None of the numbers below were measured. The minimum direct gaps of these 11 crystals that contain sulfur were calculated with r2SCAN in VASP 6.6.1. For the geometry, an earlier relaxation with PBE was used. The average atomic mass comes from the chemical formula rather than from the calculations.

| crystal | mean atomic mass (u) | minimum direct gap (eV) |
|---|---|---|
| LiPS3 (C2/m) | 26.8 | 2.4 |
| Al2S3 (P6_1) | 30.0 | 3.7 |
| CaTiSO2 (P4/mmm) | 30.4 | 1.6 |
| AlGaS3 (R32) | 38.6 | 2.0 |
| Zn6BeCdS8 (P-42m) | 48.1 | 2.6 |
| HfSnS4 (I4_1/a) | 70.9 | 0.8 |
| CdS (P6_3mc) | 72.2 | 1.5 |
| Cd5SeS4 (C2/m) | 76.9 | 0.4 |
| Zn4Te2SeS (P3m1) | 78.5 | 0.8 |
| Pb7Se3S4 (R-3m) | 129.7 | 0.7 |
| Pb2TeS (R-3m) | 143.5 | 1.0 |

Crystals with a higher mean atomic mass tend to have a smaller minimum direct gap, though not in every case. Pb2TeS and Cd5SeS4 go against this trend. Pb2TeS has the higher mean atomic mass (143.5 u against 76.9 u), yet its minimum direct gap is larger, at 1.0 eV against 0.4 eV. Likewise, Zn6BeCdS8 has a higher mean atomic mass than CaTiSO2 (48.1 u and 30.4 u respectively), yet its minimum direct gap is larger: 2.6 eV, compared with 1.6 eV for CaTiSO2. No crystal in the table exceeds the minimum direct gap of Al2S3, at 3.7 eV, and none falls below that of Cd5SeS4, at 0.4 eV.